# Films with (110) faces: mean nearest-neighbour distance, work function and surface energy

The following table gives the mean nearest-neighbour distance, work function and surface energy of 14 films with (110) faces, as calculated with PBEsol in the unnamed code.

| crystal | crystal structure | film | mean nearest-neighbour distance (Å) | work function (eV) | surface energy (J/m²) |
|---|---|---|---|---|---|
| Y4TaN5(110) | I4 | 5.3 Å | 2.176 | 2.48 | 1.93 |
| Th3B2C3(110) | P2/m | 13.0 Å | 2.021 | 2.82 | 1.18 |
| NbC(110) | rock salt | 11.0 Å | 2.172 | 3.95 | 3.38 |
| TaC(110) | rock salt | 7.8 Å | 2.140 | 4.09 | 3.67 |
| TiSiGe(110) | Fdd2 | 6.4 Å | 2.557 | 4.29 | 1.86 |
| Cu(110) | fcc | 6.3 Å | 2.442 | 4.46 | 1.92 |
| W3Mo2(110) | I4/mmm | 4.4 Å | 2.565 | 4.57 | 3.26 |
| CoNiRuGe6(110) | Imm2 | 9.8 Å | 2.424 | 4.75 | 1.02 |
| Ta2RuW(110) | P4/mmm | 9.0 Å | 2.660 | 4.76 | 3.07 |
| IrRuSi2(110) | P4/mmm | 19.0 Å | 2.478 | 4.88 | 0.84 |
| AlNiCu(110) | I4mm | 8.2 Å | 2.412 | 4.90 | 1.66 |
| Zn2NiPt(110) | Pmmm | 8.6 Å | 2.512 | 4.98 | 1.60 |
| PdSe2(110) | Pa-3 | 6.7 Å | 2.409 | 5.00 | 0.68 |
| GeN2(110) | Pa-3 | 8.3 Å | 1.578 | 5.04 | 2.48 |

Among these crystals, GeN2(110) had the smallest mean nearest-neighbour distance (1.578 Å) and Ta2RuW(110) the largest (2.660 Å). Ordering the crystals by work function did not bring their mean nearest-neighbour distance into any evident pattern. A similar work function did not imply a similar mean nearest-neighbour distance: Zn2NiPt(110) and GeN2(110), with 4.98 eV and 5.04 eV, had a mean nearest-neighbour distance of 2.512 Å and 1.578 Å respectively.